# Calculated maximum atomic spin moment and band gap on the k-point mesh of crystals of space group P2_1/c that contain oxygen

Listed are 13 crystals of space group P2_1/c that contain oxygen together with their maximum atomic spin moment and band gap on the k-point mesh. The numbers come from calculations with r2SCAN, run in VASP 6.6.1. The geometries used here come from an earlier relaxation with PBE+U, not with the method that produced the tabulated values. Gaps under 0.1 eV are given as zero. The mean atomic mass in the table is taken from the formula, not from the calculations.

```
crystal      mean atomic mass (u)  max. spin moment of an atom (μB)  gap on the k-point mesh (eV)
V2MoO6                       32.6                              1.41                          0.00
Ti2NiAs2O10                  31.0                              1.69                          2.77
Ni2P2O7                      26.5                              1.73                          2.88
CoAuAsO4                     56.4                              2.66                          1.44
Rb2KCrO3                     44.3                              2.69                          0.94
La2CoIrO6                    62.5                              2.70                          0.00
LiCr3O2F6                    25.7                              2.86                          1.59
Lu2MnCoO6                    56.0                              3.00                          1.13
Mn2Fe2Sb2O9                  40.6                              3.95                          0.82
La2VFeO6                     48.1                              4.02                          0.12
FeSO3F                       25.8                              4.17                          1.63
Mn2NiTeO6                    39.2                              4.54                          1.25
Li2MnS2O8                    20.1                              4.60                          4.26
```

There is a general tendency for a higher mean atomic mass to go with a smaller band gap on the k-point mesh. Do not expect it to hold for every pair. CoAuAsO4 runs against this trend. Its mean atomic mass is higher than that of V2MoO6 (56.4 u against 32.6 u), yet its band gap on the k-point mesh is larger (1.44 eV against 0.00 eV). A mean band gap on the k-point mesh of 2.30 eV is found for the 3 crystals that contain nickel, against 1.19 eV for the remaining ones.